**Band gap, elastic constant C11, Young's modulus and maximum zone-centre phonon frequency without LO shift across crystals of four elements**

Below are 9 crystals of four elements. For each one, the table shows the band gap, elastic constant C11, Young's modulus and maximum zone-centre phonon frequency without LO shift that come out of our PBEsol calculations in VASP 6.6.1.

```
crystal     structure  band gap (eV)  C11 (GPa)  Young's modulus (GPa)  max. phonon at Γ, no LO shift (cm⁻¹)
Ca3Ag3BiP2        P-6            0.0     114.42                     94                                   239
BaCaNb2O6       Fm-3m            0.0     370.07                    222                                   756
Mg2ZnCdSe4       R-3m            0.4     114.39                     84                                   305
BaCaZr2O6       Fm-3m            3.2     336.68                    237                                   835
Y2ScInN4         P4mm            0.3     336.03                    228                                   605
RbHf2InO6      P4/mmm            1.5     275.94                    197                                   688
AgBiPI            R3m            0.0      82.40                     35                                   246
Mg2HfTiO6          R3            3.8     315.06                    212                                   685
HgPb2TeS2        P3m1            0.0      64.73                     20                                   218
```

If we compare any two crystals, the one with the higher maximum zone-centre phonon frequency without LO shift most often has the higher elastic constant C11 as well. Compare RbHf2InO6 with Y2ScInN4. With 688 cm⁻¹ against 605 cm⁻¹, RbHf2InO6 has the higher maximum zone-centre phonon frequency without LO shift, yet its elastic constant C11 of 275.94 GPa comes out lower than the 336.03 GPa we find for Y2ScInN4. Group the 4 crystals that contain oxygen together, and their mean maximum zone-centre phonon frequency without LO shift comes to 741 cm⁻¹. The rest come to 323 cm⁻¹. BaCaZr2O6 has the highest maximum zone-centre phonon frequency without LO shift in the table, 835 cm⁻¹, and HgPb2TeS2 has the lowest, 218 cm⁻¹. The band gaps we calculate with PBEsol are usually smaller than the measured ones.